# Surface energy, mean nearest-neighbour distance, ionisation energy and electron affinity for films that contain nitrogen

This page gathers surface energy, mean nearest-neighbour distance, ionisation energy and electron affinity for 9 films that contain nitrogen. None of these numbers are measured. They come from r2SCAN calculations run in the unnamed plane-wave code.

| crystal | crystal structure | film | surface energy (J/m²) | mean nearest-neighbour distance (Å) | ionisation energy (eV) | electron affinity (eV) |
|---|---|---|---|---|---|---|
| Zn2GaNO2(100) | Cmc2_1 | 4.8 Å | 1.020 | 1.90 | 5.6 | 3.5 |
| Ga2PN(11-20) | P3m1 | 7.0 Å | 0.407 | 2.00 | 5.5 | 4.1 |
| Al2In2P3N(11-20) | P3m1 | 9.6 Å | 0.706 | 2.26 | 5.5 | 4.3 |
| Sc3AlN4(11-20) | R-3m | 6.2 Å | 2.631 | 1.99 | 3.8 | 2.3 |
| Y3In2N5(11-20) | R-3m | 6.9 Å | 2.007 | 2.21 | 3.6 | 2.8 |
| Y2GaInN4(11-20) | R-3m | 5.0 Å | 2.034 | 2.12 | 3.5 | 3.2 |
| Lu2YN3(010) | Immm | 7.2 Å | 1.266 | 2.32 | 3.2 | 2.7 |
| Sc2GaN3(100) | Cmc2_1 | 10.7 Å | 1.655 | 2.00 | 3.1 | 1.7 |
| Y2Sc3AlN6(010) | C2/m | 14.6 Å | 2.417 | 2.16 | 2.9 | 2.1 |

Zn2GaNO2(100) comes out on top in ionisation energy, at 5.6 eV, while Y2Sc3AlN6(010) sits at the bottom with 2.9 eV. Crystals with a higher ionisation energy tend to have a larger electron affinity as well, though not in every case. Compare Sc3AlN4(11-20) with Y2GaInN4(11-20): Sc3AlN4(11-20) has a higher ionisation energy (3.8 eV versus 3.5 eV), and still its electron affinity of 2.3 eV is smaller than the 3.2 eV of Y2GaInN4(11-20). The 4 crystals that contain yttrium have a mean ionisation energy of 3.3 eV. For the others the mean is 4.7 eV.